The net spin moment per atom, degree of spin polarisation near the Fermi level, formation energy and mean nearest-neighbour distance of crystals that contain chromium

This table holds calculated net spin moment per atom, degree of spin polarisation near the Fermi level, formation energy and mean nearest-neighbour distance for 11 crystals that contain chromium. The method was PBEsol, run in VASP 6.6.1.

```
crystal,net moment per atom (μB),degree of spin polarisation (%),formation energy (eV/atom),mean nearest-neighbour distance (Å)
CrMoN3F3 (Cm),0.117,47,-0.9864,1.77
Cr2AuBiO6 (Pmm2),0.400,99,-1.2816,1.92
CrInF4 (P-43m),0.500,100,-1.9356,1.94
TiCr4C5 (R-3m),0.422,41,-0.1240,2.03
TiCr3N4 (Pm-3m),0.897,51,-0.8842,2.06
Hf3Cr2N5 (R-3m),0.378,32,-1.4172,2.14
Ti4Cr2CN (P-3m1),0.504,8,-0.5427,2.23
CrCo2Si (Heusler),1.000,96,-0.3565,2.41
CrNiSb (P-62m),1.041,11,0.0701,2.55
CrFeBi2 (P-3m1),1.161,46,0.4106,2.72
Zr2HfCr (Pmmm),0.444,17,0.2680,2.90
```

The mean nearest-neighbour distance is largest for Zr2HfCr and smallest for CrMoN3F3. The values are 2.90 Å and 1.77 Å. Where the formation energy is higher, the mean nearest-neighbour distance is mostly larger too.

Check CrMoN3F3 and CrInF4 for yourself. CrMoN3F3 has the higher formation energy (-0.9864 eV/atom, against -1.9356 eV/atom for CrInF4), yet its mean nearest-neighbour distance (1.77 Å) is smaller than that of CrInF4 (1.94 Å). The tendency fails for TiCr4C5 and Hf3Cr2N5 too. With -0.1240 eV/atom against -1.4172 eV/atom, TiCr4C5 has the higher formation energy. Its mean nearest-neighbour distance, 2.03 Å, is smaller than the 2.14 Å found for Hf3Cr2N5.